We look at 10 point defects in crystals that contain aluminium. Their defect formation energy, maximum shift of a host atom and density of states near the Fermi level were calculated with PBE. The code was GPAW 26.7.0.

```
crystal     crystal structure                                              defect  defect formation energy (eV)  max. shift of a host atom (Å)  DOS within 0.4 eV of the Fermi level (states/eV per atom)
Ga3AlAs4                Pm-3m                 As-on-Al antisite, cell of 32 atoms                          0.75                            0.0                                                        0.5
Ti6Al16Ir7              Fm-3m  Ti-on-Al antisite (13-fold site), cell of 29 atoms                         -0.20                            0.0                                                        0.5
HfAl                   P4/mmm                    H interstitial, cell of 33 atoms                          0.05                            0.1                                                        0.7
Al2Cu               CdI2 type                        Cu vacancy, cell of 26 atoms                          0.80                            0.1                                                        0.3
AlCu                     R-3m                    C interstitial, cell of 33 atoms                          1.91                            0.1                                                        0.3
LaMgAlAu                F-43m                 La-on-Al antisite, cell of 32 atoms                          1.09                            0.2                                                        0.5
AlFe                CsCl type                        Al vacancy, cell of 31 atoms                          1.71                            0.2                                                        0.9
MgAl2                    Cmmm          Al vacancy (site 3 of 3), cell of 35 atoms                          0.72                            0.3                                                        0.4
Na2Al2SiGe               P4mm                 Na-on-Ge antisite, cell of 24 atoms                          1.95                            0.4                                                        0.2
Al12W                    Im-3                   Al interstitial, cell of 27 atoms                          2.09                            0.6                                                        0.3
```

As a rule, a larger maximum shift of a host atom comes with a higher defect formation energy. The rule is not strict. The tendency does not hold for the Al vacancy in MgAl2 and the C interstitial in AlCu. The maximum shift of a host atom is 0.3 Å for the Al vacancy in MgAl2 and 0.1 Å for the C interstitial in AlCu. The defect formation energy is 0.72 eV for the Al vacancy in MgAl2 and 1.91 eV for the C interstitial in AlCu, so lower for the Al vacancy in MgAl2. Compare also the H interstitial in HfAl with the As-on-Al antisite in Ga3AlAs4. The maximum shift of a host atom is larger for the H interstitial in HfAl (0.1 Å) than for the As-on-Al antisite in Ga3AlAs4 (0.0 Å). The defect formation energy of the H interstitial in HfAl (0.05 eV) is nevertheless lower than that of the As-on-Al antisite in Ga3AlAs4 (0.75 eV). All defects here are neutral. The energies refer to exchanging atoms with the pure elements.